# Results table: degree of spin polarisation near the Fermi level and lattice parameter a of crystals of space group I-4m2

For 9 crystals of space group I-4m2, the degree of spin polarisation near the Fermi level and lattice parameter a were calculated in SIESTA at the PBE level and are listed below.

| crystal | degree of spin polarisation (%) | a (Å) |
|---|---|---|
| Cu2PtRh | 15 | 3.8019 |
| LaGa2FePt | 23 | 4.2698 |
| CaFeCoSb2 | 28 | 4.3778 |
| LaFePtSn2 | 50 | 4.6154 |
| LaFePtGe2 | 50 | 4.3353 |
| CaFeCoBi2 | 60 | 3.7159 |
| TiTaO4 | 89 | 3.9249 |
| NbVO4 | 89 | 3.8928 |
| HfVO4 | 100 | 3.8789 |

At the top of the degree of spin polarisation near the Fermi level range sits HfVO4 with 100 %. At the bottom is Cu2PtRh with 15 %. There is no evident trend linking degree of spin polarisation near the Fermi level to lattice parameter a in the data below.